### Computed elastic constant C44 and minimum optical phonon frequency in crystals of three elements

Each of the 9 crystals of three elements below was calculated with PBE in VASP 6.6.1, and the table gives the resulting elastic constant C44 and minimum optical phonon frequency.

```
crystal                     C44 (GPa)  min. optical phonon at Γ (cm⁻¹)
TlHgCl3 (cubic perovskite)       6.63                              −44
Al7As5P2 (R3m)                  36.91                               42
InAgO2 (R-3m)                   12.06                               81
In4AsN3 (P-43m)                 50.07                               82
Al2AgPd (Heusler)               67.08                               99
Sc2InN3 (P-3m1)                 92.04                              112
HfTa2C3 (I4/mmm)               183.89                              137
SiGe5N8 (F-43m)                227.94                              140
TiPtGe (half-Heusler)           79.17                              189
```

Of the crystals in the table, SiGe5N8 has the highest elastic constant C44, 227.94 GPa, and TlHgCl3 the lowest, 6.63 GPa. As a tendency, the crystals with the higher elastic constants C44 are also those with the higher minimum optical phonon frequencies, with some exceptions. HfTa2C3 and TiPtGe go the other way. Although the elastic constant C44 of HfTa2C3 is higher (183.89 GPa versus 79.17 GPa), its minimum optical phonon frequency of 137 cm⁻¹ is lower than the 189 cm⁻¹ found for TiPtGe. When a frequency in this table is negative, it should be read as imaginary. The presence of an imaginary frequency tells us that this form of the structure is not stable.